This table covers 12 films with (111) faces. For each crystal it gives the ionisation energy, minimum direct gap and electron affinity. The values come from calculations with r2SCAN in VASP. The structures used here come from an earlier relaxation with PBE.

```
crystal,crystal structure,film,ionisation energy (eV),minimum direct gap (eV),electron affinity (eV)
Sr3Cl2F4(111),–,"10 Å, Cl at the surface",8.989,5.9,3.13
CaF2(111),–,"13 Å, F at the surface",8.483,7.7,1.00
BaF2(111),fluorite,14.5 Å,7.598,6.9,0.75
K2PdCl6(111),Fm-3m,17.2 Å,7.193,1.5,5.73
Rb2SnBr6(111),Fm-3m,19.1 Å,6.710,1.8,4.89
Rb2TeCl6(111),Fm-3m,6.1 Å,6.398,3.2,3.38
Cs2TeCl6(111),Fm-3m,6.2 Å,6.301,3.3,3.19
Cs2SnI6(111),Fm-3m,13.9 Å,6.001,0.7,5.29
Sr3H2F4(111),–,"10 Å, H at the surface",5.846,5.2,0.95
Si(111),diamond,"9.5 Å, H-capped",4.992,2.1,3.62
YB6(111),Pm-3m,4.7 Å,4.579,0.2,4.36
Mg2Pb(111),antifluorite,12.0 Å,3.391,0.3,3.16
```

Crystals with a larger minimum direct gap mostly have a smaller electron affinity. Compare K2PdCl6(111) with YB6(111). K2PdCl6(111) has a minimum direct gap of 1.5 eV, YB6(111) one of 0.2 eV. Still, K2PdCl6(111) has a larger electron affinity, with 5.73 eV against 4.36 eV. The minimum direct gap ranges from 0.2 eV for YB6(111) to 7.7 eV for CaF2(111).